## Calculated longitudinal speed of sound, bulk modulus, Young's modulus and transverse speed of sound of crystals of space group R3m

The table lists the longitudinal speed of sound, bulk modulus, Young's modulus and transverse speed of sound of 17 crystals of space group R3m, calculated with PBEsol in VASP 6.6.1.

```
crystal       longitudinal speed of sound (km/s)  bulk modulus (GPa)  Young's modulus (GPa)  transverse speed of sound (km/s)
Li3NbTe3S                                  2.139                 9.6                  11.81                               1.2
MnInBr3                                    3.065                27.9                  32.05                               1.6
Rb3KZnP2                                   3.129                16.6                  20.42                               1.7
Sn4TeSeS6                                  3.764                38.6                  57.53                               2.2
MgZnCd2Se4                                 3.899                52.9                  46.48                               1.9
Ga2In3Sb2As3                               3.953                52.7                  66.18                               2.1
MgPbSeS                                    4.143                63.1                  83.46                               2.3
Zn3CdSe3S                                  4.318                64.2                  66.20                               2.2
ZnAlSbSe                                   4.407                54.7                  70.06                               2.4
MgZnCd2S4                                  4.718                63.2                  54.01                               2.2
GaInAsP                                    4.808                67.3                  92.73                               2.7
AlGa3SbAs3                                 4.821                65.0                  96.25                               2.8
MgZnCd2O4                                  5.118               112.7                  72.73                               2.2
CdGeN2                                     5.391               129.6                 122.36                               2.6
Al5SbAs4                                   5.504                67.3                  92.81                               3.1
Si3Sn                                      6.075                73.8                 111.46                               3.5
ZnGeN2                                     6.705               162.9                 201.41                               3.6
```

Among the listed crystals, longitudinal speed of sound is highest for ZnGeN2 (6.705 km/s) and lowest for Li3NbTe3S (2.139 km/s). Crystals with a higher bulk modulus tend to have a higher longitudinal speed of sound. For MgZnCd2O4 and Al5SbAs4 the trend does not hold: MgZnCd2O4 has the higher bulk modulus (112.7 GPa, 67.3 GPa for Al5SbAs4), and its longitudinal speed of sound of 5.118 km/s is lower than the 5.504 km/s of Al5SbAs4. For MgZnCd2O4 5.118 km/s, MgZnCd2S4 4.718 km/s, MgZnCd2Se4 3.899 km/s, where a single element is replaced by its heavier homologue, the longitudinal speed of sound falls at every step.

These calculations do not establish whether all of these crystals can be synthesised. Some are known only as computed structures.